This table holds the maximum zone-centre phonon frequency without LO shift, volume per atom, Debye temperature and Young's modulus of 10 crystals of space group Imm2. All values were computed in UPET 0.3.1 at the PET-OMat-S level.

```
crystal      max. phonon at Γ, no LO shift (cm⁻¹)  volume per atom (Å³)  elastic Debye temperature (K)  Young's modulus (GPa)
In2AuSb3                                    152.5                 34.29                           83.2                   11.8
Li2GeTe3                                    323.5                 31.05                          139.4                   19.4
LaZnCu                                      163.0                 21.30                          181.1                   42.6
Ga4InSb2As3                                 239.6                 27.41                          258.3                   72.7
GaIn2As2P                                   305.2                 26.49                          273.2                   76.6
Ta2AsP                                      376.6                 16.74                          390.2                  266.9
Al5As4P                                     413.4                 22.98                          405.5                  102.7
Hf2VCN2                                     647.1                 11.09                          539.9                  370.3
TaNbCrC3                                    676.0                 10.67                          596.9                  374.4
Zr2Ti2VN5                                   564.2                 10.59                          644.6                  294.3
```

The Young's modulus and the maximum zone-centre phonon frequency without LO shift tend to go together. A higher Young's modulus usually comes with a higher maximum zone-centre phonon frequency without LO shift. This does not hold for Ga4InSb2As3 against Li2GeTe3. With 72.7 GPa its Young's modulus is higher than the 19.4 GPa of Li2GeTe3, but its maximum zone-centre phonon frequency without LO shift is lower: 239.6 cm⁻¹ compared with 323.5 cm⁻¹. The mean maximum zone-centre phonon frequency without LO shift is 232.4 cm⁻¹ for the 3 crystals that contain indium and 452.0 cm⁻¹ for those that do not. No crystal here has a maximum zone-centre phonon frequency without LO shift above that of TaNbCrC3, which is 676.0 cm⁻¹, and none has one below that of In2AuSb3, which is 152.5 cm⁻¹.